Below are 14 elemental crystals. For each, the shear modulus and bulk modulus are given. The values come from PBEsol calculations in the unnamed plane-wave code.

| crystal | shear modulus (GPa) | bulk modulus (GPa) |
|---|---|---|
| C (diamond) | 527.7 | 450 |
| Re (fcc) | 201.7 | 390 |
| Be (hcp) | 157.4 | 124 |
| Ti (P6/mmm) | 64.3 | 120 |
| Si (Cmcm) | 46.4 | 82 |
| Sc (hcp) | 34.4 | 57 |
| Sb (bcc) | 26.9 | 70 |
| Sc (fcc) | 25.0 | 54 |
| Sn (P6_3/mmc) | 22.7 | 42 |
| Se (P3_121) | 19.2 | 28 |
| Sr (fcc) | 5.7 | 12 |
| In (fcc) | 4.2 | 45 |
| In (hcp) | 3.1 | 44 |
| Na (I4/mmm) | 2.8 | 8 |

As a rule, the bulk modulus is higher where the shear modulus is higher. The rule is not strict. Compare Sn and In (fcc). The shear modulus of Sn is higher: 22.7 GPa against 4.2 GPa. But its bulk modulus is lower: 42 GPa against 45 GPa. Of all entries, C has the highest bulk modulus: 450 GPa. At the other end is Na, with 8 GPa.